### Table of gap between filled and empty levels and maximum shift of a host atom for sulfur vacancies

The table lists gap between filled and empty levels and maximum shift of a host atom for 14 sulfur vacancies, calculated with PBEsol in VASP.

```
crystal     crystal structure                                                                defect  gap between filled and empty levels (eV)  max. shift of a host atom (Å)
TaSeS                       –                                    S vacancy, sheet, cell of 35 atoms                                     0.000                           0.77
SnPb3S4                  Cmmm                   S vacancy (next to 4 Pb and 2 Sn), cell of 31 atoms                                     0.000                           0.22
SnPb4TeS4                 R3m                             S vacancy (site 4 of 4), cell of 29 atoms                                     0.095                           0.19
Zn2Hg2SeS3               P3m1                   S vacancy (next to 1 Hg and 3 Zn), cell of 31 atoms                                     0.110                           1.58
Pb5SeS4                  R-3m                             S vacancy (site 2 of 2), cell of 29 atoms                                     0.190                           0.09
Mg2Pb2Se3S                 Cm                   S vacancy (next to 3 Mg and 3 Pb), cell of 31 atoms                                     0.300                           0.37
Ag2S                     Cmcm  S vacancy, −2.4% biaxial strain in the (001) plane, cell of 23 atoms                                     0.607                           1.34
CdHgSeS                   R3m   S vacancy, −3% biaxial strain in the (0001) plane, cell of 27 atoms                                     0.735                           0.75
Zn3HgS4                  P3m1                             S vacancy (site 6 of 8), cell of 47 atoms                                     0.848                           0.62
ZnCd3Se2S2                R3m                   S vacancy (next to 3 Cd and 1 Zn), cell of 31 atoms                                     1.000                           0.43
SrS2                   I4/mcm                                           S vacancy, cell of 23 atoms                                     1.373                           0.46
ZnS                       R3m                             S vacancy (site 4 of 4), cell of 31 atoms                                     1.707                           0.55
MgZn2CdS4                Amm2                   S vacancy (next to 2 Mg and 2 Zn), cell of 31 atoms                                     1.753                           0.38
Mg2Zn3S5                  R3m                             S vacancy (site 2 of 5), cell of 29 atoms                                     1.819                           0.27
```

Of all entries, the S vacancy in Zn2Hg2SeS3 has the largest maximum shift of a host atom (1.58 Å) and the S vacancy in Pb5SeS4 the smallest maximum shift of a host atom (0.09 Å). For these crystals, the gap between filled and empty levels and the maximum shift of a host atom show no evident connection. For the 3 crystals that contain mercury, the mean maximum shift of a host atom is 0.98 Å. For all other crystals it is 0.46 Å.